Films with (100) faces that contain phosphorus: minimum direct gap, ionisation energy and electron affinity

The table below lists 8 films with (100) faces that contain phosphorus with their minimum direct gap, ionisation energy and electron affinity, all calculated with HSE06 in VASP 6.6.1. The crystal structures were relaxed with PBEsol beforehand, and these calculations use those geometries.

```
crystal	crystal structure	film	minimum direct gap (eV)	ionisation energy (eV)	electron affinity (eV)
ThHfAg2P2O2(100)	–	8 Å, Hf at the surface	0.9	4.271	3.458
In3As2P(100)	Imm2	6.4 Å	1.5	5.379	4.301
Al2InAsP2(100)	Imm2	8.0 Å	2.3	5.901	3.877
AlGa4As4P(100)	I-4m2	6.0 Å	1.3	5.538	4.739
Al3AsP2(100)	–	8 Å, As at the surface	2.4	6.158	4.116
Al2Ga2InP5(100)	I-4m2	7.8 Å	2.3	5.785	3.984
In5As2P3(100)	I-4m2	8.4 Å	1.8	5.469	3.672
GaPO4(100)	I-4	7.4 Å	5.0	9.822	4.798
```

GaPO4(100) has the highest ionisation energy in the table at 9.822 eV, and ThHfAg2P2O2(100) the lowest ionisation energy at 4.271 eV. There is a tendency for the ionisation energy to be higher where the minimum direct gap is larger. In3As2P(100) has a larger minimum direct gap than AlGa4As4P(100) (1.5 eV vs. 1.3 eV), yet the ionisation energy of In3As2P(100) is lower: 5.379 eV vs. 5.538 eV. Averaged over the 3 entries that contain gallium, the ionisation energy is 7.048 eV. The remaining crystals average 5.436 eV.